I calculated the band gaps of 7 crystals that contain boron with PW91, using GPAW 26.7.0, and put the results in the table below. Before these calculations, the geometries had already been relaxed with r2SCAN. The mean atomic mass in the table is taken from the formula and is not a calculation result.

| crystal | structure | mean atomic mass (u) | band gap (eV) |
|---|---|---|---|
| Sc3Al2BN6 | P3m1 | 23.64 | 2.681 |
| Al2Ga3BN6 | P3m1 | 29.83 | 2.943 |
| Y3Al2BN6 | P3m1 | 34.63 | 1.731 |
| AlGaInBP4 | Pm | 43.28 | 0.748 |
| Ru2B3 | P6_3/mmc | 46.91 | 0.000 |
| B3SbAs2 | P3m1 | 50.67 | 0.739 |
| WB | Cmcm | 97.33 | 0.000 |

- In general, the mean atomic mass goes down as the band gap goes up. Where the band gap is larger, the mean atomic mass tends to be lower.
- I'd point to Al2Ga3BN6 and Sc3Al2BN6 as one exception. The band gap is 2.943 eV for Al2Ga3BN6 and 2.681 eV for Sc3Al2BN6, while the mean atomic mass is 29.83 u for Al2Ga3BN6 and 23.64 u for Sc3Al2BN6, so the mean atomic mass of Al2Ga3BN6 is higher despite its larger band gap.
- Averaged over the 3 crystals that contain nitrogen, the band gap is 2.452 eV. For the rest it is 0.372 eV.